### Lattice parameter a and lattice parameter b in a set of crystals of space group Imma that contain tin

The values in the following table are lattice parameter a and lattice parameter b for 10 crystals of space group Imma that contain tin, all computed with PBE in Quantum ESPRESSO 7.5.

```
crystal,a (Å),b (Å)
Ge2SnN4,6.071,6.116
TiSnS4,6.981,7.440
YZnSn,5.513,6.055
HfSnS4,7.335,7.440
Zn2SnO4,6.089,6.318
SnPbO2,5.565,5.615
Zr2SnN4,6.405,6.517
Sn2BiSbO7,7.560,7.571
Cd2SnO4,6.505,6.549
Hf2SnN4,6.395,6.477
```

Crystals with a larger lattice parameter b tend to have a larger lattice parameter a as well, though not in every case. Compare YZnSn and SnPbO2: lattice parameter b 6.055 Å and 5.615 Å, lattice parameter a 5.513 Å and 5.565 Å. Here the crystal with the larger lattice parameter b has the smaller lattice parameter a, against the trend.